### Calculated distance to the site's neighbours and change in volume per atom of point defects in crystals that contain nitrogen

The table below lists the calculated distance to the site's neighbours and change in volume per atom of 8 point defects in crystals that contain nitrogen, obtained with MACE-MPA-0 in MACE 0.3.16.

```
crystal,crystal structure,defect,mean distance to neighbours (Å),change in volume (%)
TiSiN2O,P2_1,16.7% Sc,2.0564,0.4
Zr2VN3,P-3m1,25% Ti,2.1511,-3.8
Ta3NbN4,Pm,16.7% Zr,2.1735,2.9
InAlN2,P3m1,"25% O, +1% biaxial strain in the (0001) plane",2.1806,2.4
ZrN,rock salt,12.5% V,2.2411,-3.1
GaAlN2,P3m1,5.56% Si,2.2476,4.1
HfN,NiAs type,"25% Zr, −3% biaxial strain in the (0001) plane",2.2747,0.6
BaSrBrN,R3m,"O-doped, cell of 28 atoms",2.7532,-0.7
```

For these crystals, the change in volume per atom and the distance to the site's neighbours appear to vary independently of each other. Of all entries, GaAlN2 with 5.56% Si shows the largest change in volume per atom, 4.1 %, and Zr2VN3 with 25% Ti the smallest, -3.8 %.